# Table of band gap, ionisation energy and electron affinity for films with (0001) faces

Scope: 12 films with (0001) faces. Quantities: band gap, ionisation energy and electron affinity. Method: PBEsol, run in GPAW. Structural relaxation was done separately, with PBE, prior to these calculations.

| crystal | crystal structure | film | band gap (eV) | ionisation energy (eV) | electron affinity (eV) |
|---|---|---|---|---|---|
| SiO2(0001) | P3_121 | 9.2 Å | 3.611 | 8.4 | 4.8 |
| SiSn(0001) | P-6m2 | 7.0 Å, H-capped | 0.368 | 4.5 | 4.2 |
| Ge4H(0001) | – | 13 Å, H-capped, H at the surface | 0.148 | 4.2 | 4.0 |
| SrMgCdP2(0001) | – | 15 Å, Mg at the surface | 1.017 | 3.9 | 2.8 |
| GaInO3(0001) | R-3 | 19.1 Å | 1.495 | 6.2 | 4.8 |
| SrZnCdP2(0001) | – | 15 Å, Zn at the surface | 0.414 | 5.0 | 4.6 |
| MgGeO3(0001) | R-3 | 4.6 Å | 3.295 | 5.1 | 1.8 |
| Si(0001) | P6_3/mmc | 9.5 Å, H-capped | 0.905 | 4.5 | 3.6 |
| In2Se3(0001) | R-3c | 12.6 Å | 0.245 | 6.2 | 5.9 |
| Al2O3(0001) | R-3c | 8.7 Å | 4.750 | 6.7 | 1.9 |
| In2S3(0001) | R-3c | 8.9 Å | 1.704 | 6.8 | 5.1 |
| GeO2(0001) | P3_221 | 9.6 Å | 3.448 | 8.3 | 4.8 |

The extremes of ionisation energy are 8.4 eV for SiO2(0001) and 3.9 eV for SrMgCdP2(0001). Most crystals with a larger band gap also show a higher ionisation energy. The tendency does not hold for SrMgCdP2(0001) and In2Se3(0001). Although SrMgCdP2(0001) has the larger band gap, 1.017 eV against 0.245 eV, its ionisation energy of 3.9 eV is lower than the 6.2 eV of In2Se3(0001). Al2O3(0001) also runs against the tendency. Its band gap is larger than that of GeO2(0001) (4.750 eV against 3.448 eV), yet its ionisation energy is lower than that of GeO2(0001) (6.7 eV against 8.3 eV). The 5 crystals that contain oxygen have a mean ionisation energy of 6.9 eV. The others average 5.0 eV.